The following values of volume per atom and density for 6 crystals of space group P3 are calculated, not measured. The calculations used PBE as implemented in VASP 6.6.1. The mean atomic mass given for each crystal follows from its formula alone.

```
crystal   mean atomic mass (u)  volume per atom (Å³)  density (g/cm³)
Li3H2                     4.57                  10.4              0.7
Be7Te                    23.84                  11.6              3.4
ZnBe4Te                  38.17                  14.7              4.3
Zn5Cd2Te                 84.91                  22.4              6.3
P3N                      26.73                  28.5              1.6
SbP3                     53.67                  45.7              2.0
```

Of the crystals listed, SbP3 has the largest volume per atom (45.7 Å³) and Li3H2 the smallest (10.4 Å³). Crystals with a larger volume per atom generally have a higher mean atomic mass as well, though not without exception. P3N and ZnBe4Te run against this trend. The volume per atom of P3N is larger (28.5 Å³ versus 14.7 Å³), while its mean atomic mass is lower (26.73 u versus 38.17 u). Crystals that contain tellurium, of which there are 3, have a mean volume per atom of 16.2 Å³. The rest average 28.2 Å³.